For 16 films that contain strontium, the table shows the mean nearest-neighbour distance, ionisation energy, minimum direct gap and surface energy. These were obtained from r2SCAN calculations in the unnamed plane-wave code.

| crystal | crystal structure | film | mean nearest-neighbour distance (Å) | ionisation energy (eV) | minimum direct gap (eV) | surface energy (J/m²) |
|---|---|---|---|---|---|---|
| SrSnS3(010) | Pnma | 5.8 Å | 2.530 | 6.408 | 2.039 | 0.499 |
| BaSrBiCl(110) | P4/mmm | 6.6 Å | 3.252 | 3.411 | 1.055 | 0.243 |
| SrTiO3(100) | I4/mcm | 11.0 Å | 1.990 | 6.512 | 2.941 | 1.176 |
| SrCuAs(11-20) | P6_3/mmc | 8.4 Å | 2.580 | 3.457 | 0.781 | 0.944 |
| SrMg2As2(10-11) | P-3m1 | 16.9 Å | 2.754 | 3.935 | 2.067 | 0.565 |
| SrCl2(100) | Pnnm | 9.9 Å | 2.847 | 7.772 | 5.758 | 0.293 |
| Sr2Ca2Bi2O(100) | Imm2 | 9.6 Å | 2.718 | 2.978 | 0.476 | 0.738 |
| SrCu2O3(100) | Cmmm | 7.8 Å | 1.981 | 4.313 | 0.181 | 0.952 |
| SrF2(110) | fluorite | 6.1 Å | 2.445 | 6.608 | 6.061 | 0.671 |
| Sr2GaSbO6(100) | I4/m | 5.5 Å | 1.991 | 5.443 | 2.660 | 1.144 |
| BaSrCa2Sb2O(100) | I4mm | 9.6 Å | 2.742 | 2.574 | 0.520 | 0.884 |
| SrS3(010) | Aea2 | 12.1 Å | 2.305 | 5.055 | 1.505 | 0.321 |
| SrMoO4(001) | I4_1/a | 12.2 Å | 1.902 | 7.407 | 4.087 | 0.523 |
| SrZnO2(010) | Pnma | 8.3 Å | 2.024 | 4.285 | 2.014 | 1.511 |
| SrTa2O6(11-20) | P-31m | 7.9 Å | 1.976 | 7.829 | 4.745 | 1.064 |
| Sr2ZrTiO6(100) | I4/m | 11.2 Å | 2.048 | 6.347 | 3.432 | 1.191 |

The minimum direct gap is largest for SrF2(110), with 6.061 eV. It is smallest for SrCu2O3(100), with 0.181 eV. As a tendency, the minimum direct gap is larger in crystals whose ionisation energy is higher. This does not hold for every pair. The tendency fails for SrCu2O3(100) and BaSrBiCl(110). Of the two, SrCu2O3(100) has the higher ionisation energy, with 4.313 eV against 3.411 eV. But the minimum direct gap of SrCu2O3(100) is smaller: 0.181 eV against 1.055 eV. For SrTiO3(100) and SrF2(110), the ionisation energy is nearly the same, 6.512 eV against 6.608 eV. The minimum direct gap differs clearly, 2.941 eV against 6.061 eV.